# Calculated density and Fermi velocity for crystals of two elements

We calculated density and Fermi velocity for 12 crystals of two elements. The runs used revPBE in GPAW. Results are in the table.

| crystal | density (g/cm³) | mean Fermi velocity (×10⁵ m/s) |
|---|---|---|
| LiAl (Fd-3m) | 1.71 | 5.4 |
| Mg3In (Cu3Au type) | 3.34 | 10.4 |
| VAl2 (P6/mmm) | 3.85 | 2.3 |
| Al2Ni (CdI2 type) | 4.42 | 6.1 |
| VH2 (fluorite) | 4.61 | 3.3 |
| AlNi (R-3m) | 5.54 | 6.1 |
| TaAl2 (fluorite) | 6.23 | 3.5 |
| Zr3Ag (Cu3Au type) | 7.29 | 2.6 |
| NbN (rock salt) | 8.20 | 8.6 |
| NiRu (P4/mmm) | 10.57 | 3.5 |
| TaC (rock salt) | 14.13 | 9.4 |
| IrRu (P4/mmm) | 17.14 | 6.6 |

The density of IrRu is the highest in the set (17.14 g/cm³). The density of LiAl is the lowest (1.71 g/cm³). There is no clear trend between the Fermi velocity and the density here. For crystals that contain aluminium (5 of them), the average density is 4.35 g/cm³. For the others it is 9.33 g/cm³.

Volumes from revPBE usually come out slightly above measured values, and densities slightly below.